## Values of work function and surface energy for a set of films that contain gold

Each row of the table is one of 18 films that contain gold. The work function and surface energy are given for each. The calculations used PBEsol and were run in GPAW.

```
crystal            crystal structure    film  work function (eV)  surface energy (J/m²)
Hf2CoAuSn2(11-20)                R3m   6.6 Å                 4.5                    1.9
AgAuPt2(010)                    C2/m   4.2 Å                 5.0                    1.9
Ti2AuPt(110)                  P4/mmm   6.0 Å                 4.3                    1.9
Au3Pd2(100)                     C2/m  12.1 Å                 5.1                    1.6
LaAl3Au(100)                    I4mm   8.7 Å                 4.1                    1.4
AlGaAu(110)             half-Heusler  10.6 Å                 4.6                    1.1
LaAu3(0001)                 P6_3/mmc   4.7 Å                 4.1                    1.1
Ag3Au(0001)                 P6_3/mmc   7.1 Å                 4.8                    1.0
AuPdSn2(10-10)                 P-3m1  10.8 Å                 4.3                    0.9
LiInCuAu(110)                  F-43m   6.6 Å                 3.9                    0.9
CuAuSn(001)                   I4/mmm  19.2 Å                 4.6                    0.8
MgAu2Sn2Pb(11-20)                R3m   9.2 Å                 4.1                    0.8
AuSn(11-20)                NiAs type   8.7 Å                 4.5                    0.8
InAu2Sb(100)                    Pmmn   4.3 Å                 4.3                    0.7
AlAuSn2(11-20)                 P-3m1   4.5 Å                 4.4                    0.7
BeAuSb(100)                   P6_3mc   6.5 Å                 4.5                    0.5
Na2Au(101)                    I4/mcm   6.6 Å                 2.7                    0.4
AuBiTe4(100)                    P2/m  11.7 Å                 4.9                    0.2
```

Start with the extremes. Au3Pd2(100) has the largest work function in the table, at 5.1 eV. Na2Au(101) has the smallest, at 2.7 eV. In this table, knowing the work function of a crystal tells you little about its surface energy. The two are not clearly linked.